### Computed lattice parameter a, bulk modulus and minimum optical phonon frequency in crystals with the half-Heusler structure

I ran PET-OMat-S+D3(BJ) calculations in UPET for 11 crystals with the half-Heusler structure, and the table gives the resulting lattice parameter a, bulk modulus and minimum optical phonon frequency.

| crystal | a (Å) | bulk modulus (GPa) | min. optical phonon at Γ (cm⁻¹) |
|---|---|---|---|
| VCoSi | 5.36 | 192 | 314 |
| NbRuAs | 5.92 | 186 | 201 |
| TiPtSi | 5.83 | 171 | 266 |
| HfPtSi | 6.04 | 166 | 187 |
| ZrPtGe | 6.15 | 166 | 177 |
| HfNiSi | 5.71 | 166 | 252 |
| ZrPtSi | 6.07 | 160 | 217 |
| TiPdGe | 5.89 | 153 | 215 |
| LuNiP | 5.77 | 139 | 220 |
| TiCoBi | 5.96 | 136 | 215 |
| LiZnP | 5.64 | 74 | 248 |

The lattice parameter a ranged from 5.36 Å for VCoSi up to 6.15 Å for ZrPtGe. The lattice parameter a and the minimum optical phonon frequency tended to move in opposite directions: where the lattice parameter a was larger, the minimum optical phonon frequency was mostly lower. This did not hold for ZrPtSi compared with NbRuAs. With a larger lattice parameter a of 6.07 Å against 5.92 Å, ZrPtSi still had a higher minimum optical phonon frequency, 217 cm⁻¹ against 201 cm⁻¹. Averaged over the 4 crystals that contain platinum, the lattice parameter a was 6.02 Å. For the others the mean was 5.75 Å. With only one element replaced by the next one down its group, the lattice parameter a showed no steady trend (TiPtSi 5.83 Å, ZrPtSi 6.07 Å, HfPtSi 6.04 Å).